Results on mean nearest-neighbour distance and surface energy for films with (0001) faces

For 9 films with (0001) faces, the mean nearest-neighbour distance and surface energy have been calculated with LDA, using CP2K 2026.2. The results are collected in the table below.

| crystal | crystal structure | film | mean nearest-neighbour distance (Å) | surface energy (J/m²) |
|---|---|---|---|---|
| Si3N4(0001) | P6_3/m | 4.4 Å | 1.65 | 3.28 |
| Ga2O3(0001) | R-3c | 6.7 Å | 1.86 | 1.27 |
| Y2O3(0001) | R-3c | 7.5 Å | 2.13 | 1.74 |
| La2O3(0001) | P-3m1 | 18.1 Å | 2.41 | 0.96 |
| Te(0001) | P3_121 | 4.0 Å | 2.60 | 0.67 |
| Al(0001) | P6_3/mmc | 4.7 Å | 2.79 | 0.89 |
| Ag(0001) | hcp | 9.5 Å | 2.84 | 1.14 |
| Sb(0001) | R-3m | 14.7 Å | 2.90 | 0.33 |
| In(0001) | P6_3/mmc | 13.6 Å | 3.25 | 0.50 |

The values of surface energy are bounded by those of Si3N4(0001) and Sb(0001), at 3.28 J/m² and 0.33 J/m² respectively. Where the surface energy is higher, the mean nearest-neighbour distance is usually smaller. The comparison of Ag(0001) with Te(0001) runs against this tendency. Although the surface energy of Ag(0001) is higher, at 1.14 J/m² compared with 0.67 J/m², its mean nearest-neighbour distance of 2.84 Å is larger than the 2.60 Å of Te(0001).